For 8 crystals that contain magnesium, formation energy, effective hole mass and band gap were calculated with PBE using VASP and are tabulated below. Mean atomic masses follow from the formulas, not from the calculations.

```
crystal,structure,mean atomic mass (u),formation energy (eV/atom),hole mass (mₑ),band gap (eV)
Y2Mg3Bi4,P-43m,120.74,-0.348,0.32,0.80
Ca2Mg4Bi3Sb,Cm,92.61,-0.592,0.13,0.69
MgZn3Te2S2,P3m1,67.47,-0.733,0.26,0.50
MgZn2CdSe2S2,Cmm2,61.19,-0.847,0.36,1.43
Mg2Zn2TeSe3,Fmm2,67.99,-0.878,0.36,1.53
MgRh2O4,spinel,42.02,-1.296,2.98,1.08
Mg2SO4,P2/c,20.67,-1.521,0.59,1.16
MgBe3O4,P3m1,14.42,-2.583,1.70,4.64
```

At 4.64 eV, the band gap of MgBe3O4 is the largest band gap in the table. At 0.50 eV, that of MgZn3Te2S2 is the smallest band gap. As the band gap rises, the formation energy mostly falls. Y2Mg3Bi4 is an exception: its band gap is larger than that of MgZn3Te2S2 (0.80 eV against 0.50 eV), yet its formation energy is higher (-0.348 eV/atom against -0.733 eV/atom).